## Calculated maximum gap near the Fermi level and maximum atomic spin moment for point defects in crystals that contain silicon

The table lists 13 point defects in crystals that contain silicon with their maximum gap near the Fermi level and maximum atomic spin moment, calculated with HSE06@PBE in GPAW. The geometries come from an earlier relaxation with PBEsol.

```json
[
  {"crystal": "Ba2SiO4", "crystal structure": "Pnma", "defect": "La-doped, cell of 28 atoms", "max. gap near the Fermi level (eV)": 5.46, "max. spin moment of an atom (μB)": 0.23},
  {"crystal": "Si2N2O", "crystal structure": "Cmc2_1", "defect": "H interstitial, cell of 41 atoms", "max. gap near the Fermi level (eV)": 4.67, "max. spin moment of an atom (μB)": 0.26},
  {"crystal": "Si2GeO6", "crystal structure": "C2", "defect": "Bi-doped, cell of 36 atoms", "max. gap near the Fermi level (eV)": 3.50, "max. spin moment of an atom (μB)": 0.15},
  {"crystal": "Si5GeN8", "crystal structure": "Pm", "defect": "6.25% C", "max. gap near the Fermi level (eV)": 3.08, "max. spin moment of an atom (μB)": 0.22},
  {"crystal": "Si3GeO8", "crystal structure": "P-4", "defect": "Si vacancy (site 1 of 2), cell of 23 atoms", "max. gap near the Fermi level (eV)": 2.67, "max. spin moment of an atom (μB)": 0.57},
  {"crystal": "Si3Bi2O9", "crystal structure": "P6_3/m", "defect": "Hf-doped, cell of 28 atoms", "max. gap near the Fermi level (eV)": 2.63, "max. spin moment of an atom (μB)": 0.28},
  {"crystal": "SiGeN2O", "crystal structure": "Cm", "defect": "Ge vacancy, cell of 29 atoms", "max. gap near the Fermi level (eV)": 2.60, "max. spin moment of an atom (μB)": 0.39},
  {"crystal": "SiGeO4", "crystal structure": "I-4", "defect": "Sb-doped, cell of 30 atoms", "max. gap near the Fermi level (eV)": 2.54, "max. spin moment of an atom (μB)": 0.21},
  {"crystal": "HfSiO4", "crystal structure": "F-43m", "defect": "Si vacancy, cell of 23 atoms", "max. gap near the Fermi level (eV)": 2.53, "max. spin moment of an atom (μB)": 0.70},
  {"crystal": "SnSiO4", "crystal structure": "C222_1", "defect": "6.25% P", "max. gap near the Fermi level (eV)": 2.48, "max. spin moment of an atom (μB)": 0.32},
  {"crystal": "BaSi6N8", "crystal structure": "Imm2", "defect": "6.25% C", "max. gap near the Fermi level (eV)": 1.89, "max. spin moment of an atom (μB)": 0.21},
  {"crystal": "MgSiN2", "crystal structure": "I-42d", "defect": "Si vacancy, cell of 31 atoms", "max. gap near the Fermi level (eV)": 1.79, "max. spin moment of an atom (μB)": 0.28},
  {"crystal": "Si2GeN4", "crystal structure": "P2_1/m", "defect": "Se-doped, cell of 28 atoms", "max. gap near the Fermi level (eV)": 1.73, "max. spin moment of an atom (μB)": 0.19}
]
```

No clear link between maximum atomic spin moment and maximum gap near the Fermi level can be seen in these values. Averaged over the 9 crystals that contain oxygen, the maximum gap near the Fermi level is 3.23 eV. For the remaining crystals the mean is 2.12 eV.